Calculations with PET-MAD-S 1.6 in UPET gave the bulk modulus, density and shear modulus of 9 crystals of space group I4mm, which are collected in the table.

| crystal | bulk modulus (GPa) | density (g/cm³) | shear modulus (GPa) |
|---|---|---|---|
| Cs2PtCl5F | 12 | 4.11 | 7.4 |
| Cs2InAgClF5 | 34 | 4.95 | 13.8 |
| AlWBi | 120 | 12.44 | 80.8 |
| ScZr2HfCu4Si8 | 120 | 5.97 | 84.7 |
| ZrHf2TiCu4Si8 | 128 | 6.84 | 87.8 |
| VSiGe | 156 | 6.30 | 127.9 |
| Ta2W2Mo | 187 | 16.49 | 77.7 |
| ScAlGaN3 | 224 | 5.23 | 161.0 |
| Zr2Nb3C2N3 | 236 | 7.52 | 133.2 |

Of all entries, Zr2Nb3C2N3 has the highest bulk modulus (236 GPa) and Cs2PtCl5F the lowest (12 GPa). In general, the shear modulus is higher where the bulk modulus is higher. Against the tendency, Ta2W2Mo shows a higher bulk modulus than ScZr2HfCu4Si8 (187 GPa against 120 GPa) together with a lower shear modulus (77.7 GPa against 84.7 GPa).